For 7 elemental crystals, the Fermi velocity and density of states near the Fermi level given here were obtained from PBEsol calculations carried out with Elk.

| crystal | structure | mean Fermi velocity (×10⁵ m/s) | DOS within 0.2 eV of the Fermi level (states/eV per atom) |
|---|---|---|---|
| Pa | I4/mmm | 4.7 | 2.43 |
| Mo | fcc | 5.6 | 1.23 |
| Ir | P6_3/mmc | 5.8 | 0.98 |
| Ru | fcc | 7.0 | 1.04 |
| Ag | P6_3/mmc | 13.6 | 0.27 |
| Se | Pm-3m | 16.6 | 0.47 |
| Bi | Pm-3m | 17.0 | 0.55 |

Among the entries, Pa has the highest density of states near the Fermi level at 2.43 states/eV per atom, while Ag has the lowest, at 0.27 states/eV per atom. In general, a higher density of states near the Fermi level goes along with a lower Fermi velocity in this set. This is not without exceptions. Bi, whose density of states near the Fermi level of 0.55 states/eV per atom is higher than that of Ag (0.27 states/eV per atom), has a Fermi velocity of 17.0 ×10⁵ m/s, which is higher than the 13.6 ×10⁵ m/s of Ag.